The table below lists the maximum atomic spin moment and density of states near the Fermi level of 11 films with (110) faces, as calculated with r2SCAN in VASP 6.6.1. The geometries were taken from an earlier relaxation with PBEsol.

```
crystal         crystal structure                     film  max. spin moment of an atom (μB)  DOS within 0.2 eV of the Fermi level (states/eV per atom)
GaFe3(110)                  Fm-3m                    6.0 Å                              2.81                                                      0.668
HfCoIrSi2(110)               Cmme                    9.5 Å                              0.82                                                      0.448
Ti2Co(110)                 I4/mmm                   10.4 Å                              1.16                                                      0.790
MnFeNi(110)                  Pmmm                    4.0 Å                              3.62                                                      0.779
CdCoIrSi(110)                P4mm                    8.0 Å                              1.16                                                      0.413
AlCoNiRu(110)               F-43m                    6.1 Å                              1.76                                                      0.752
Co3Ni2Ru(110)                Pmmm                    6.1 Å                              1.97                                                      0.990
AlCoCu(110)          half-Heusler                    3.9 Å                              1.59                                                      0.579
NiCu(110)                    C2/m                    7.1 Å                              0.79                                                      0.693
FeCo(110)                       –  10 Å, Co at the surface                              3.07                                                      0.416
Mn2CoGe(110)                F-43m                    6.0 Å                              3.74                                                      0.539
```

The highest density of states near the Fermi level in the table is found for Co3Ni2Ru(110) (0.990 states/eV per atom), the lowest for CdCoIrSi(110) (0.413 states/eV per atom). Within this table, the maximum atomic spin moment gives no clear indication of the density of states near the Fermi level. The 4 crystals that contain nickel have a mean density of states near the Fermi level of 0.803 states/eV per atom, the others one of 0.550 states/eV per atom.